For 14 crystals of space group P6_3/mmc, the table gives the minimum optical phonon frequency, mean nearest-neighbour distance, elastic constant C33 and elastic constant C12 as calculated with SevenNet-0 in SevenNet 0.13.0.

```
crystal   min. optical phonon at Γ (cm⁻¹)  mean nearest-neighbour distance (Å)  C33 (GPa)  C12 (GPa)
BaZrTe3                            -29.94                               3.1089       42.0         41
Nb3Al3C5                            41.11                               2.0834      290.9        175
NaFeSn                              51.29                               2.8557       59.0         28
Zr2GaC                              48.34                               2.4829      174.9         81
Cu2AuSn3                            30.75                               2.6621      110.2         74
Zn2Ga2O5                            34.76                               1.9731      266.8        150
Zn2In2O5                            31.91                               2.0418      195.6        145
Ag2AuSn3                            23.69                               2.8777      107.7         73
Zn2Al2O5                            40.32                               1.9391      315.3        153
WMo2N                               40.39                               2.3135      331.0        270
Zr2TiC                              30.10                               2.4922      129.8         83
InNiAu                             -35.67                               2.6694      153.3        195
Pd2Si                              -86.24                               2.5586      232.6        266
Zr2TeC                              65.56                               2.5321      268.8         75
```

Crystals with a higher elastic constant C12 tend to have a higher elastic constant C33. Compared with Zr2TeC, InNiAu has the higher elastic constant C12 (195 GPa against 75 GPa), yet its elastic constant C33 is lower, at 153.3 GPa against 268.8 GPa. Of all entries, WMo2N has the highest elastic constant C12 and NaFeSn the lowest elastic constant C12, with 270 GPa and 28 GPa. Going down the group in Zn2Al2O5 153 GPa, Zn2Ga2O5 150 GPa, Zn2In2O5 145 GPa, with only one element replaced, the elastic constant C12 decreases throughout.

Phonon frequencies below zero in this table are imaginary frequencies. They indicate that the structure is not stable in this form.